Here are 9 crystals that contain tellurium with their minimum direct gaps. The values come from B3LYP calculations run in VASP 6.6.1. All structures come from an earlier relaxation with PBE. The mean atomic mass column isn't a calculated result. It follows directly from the formula.

| crystal | structure | minimum direct gap (eV) | mean atomic mass (u) |
|---|---|---|---|
| SnTe2O6 | Pa-3 | 5.278 | 52.21 |
| Zn2TeSe | R3m | 1.721 | 84.33 |
| Lu3CuTe2S3 | P-62m | 2.688 | 104.43 |
| HgZnTe2 | P-4m2 | 1.062 | 130.29 |
| ZnTe | zinc blende | 2.223 | 96.49 |
| Mg4Te3Se | Cm | 3.278 | 69.87 |
| ZnCdTeSe | Pmm2 | 1.617 | 96.09 |
| NaAuTe | P6_3/mmc | 0.584 | 115.85 |
| Sc2GeTe2Se2 | Imm2 | 1.522 | 82.24 |

Crystals with a higher mean atomic mass mostly have a smaller minimum direct gap, though not in every case. This does not hold for Lu3CuTe2S3 and Sc2GeTe2Se2, though: the mean atomic mass of Lu3CuTe2S3 is higher (104.43 u compared with 82.24 u), yet its minimum direct gap is larger than that of Sc2GeTe2Se2 (2.688 eV compared with 1.522 eV). The minimum direct gap runs from 0.584 eV for NaAuTe up to 5.278 eV for SnTe2O6. Whether all of these crystals can be made is not something these calculations show. A few exist only on paper.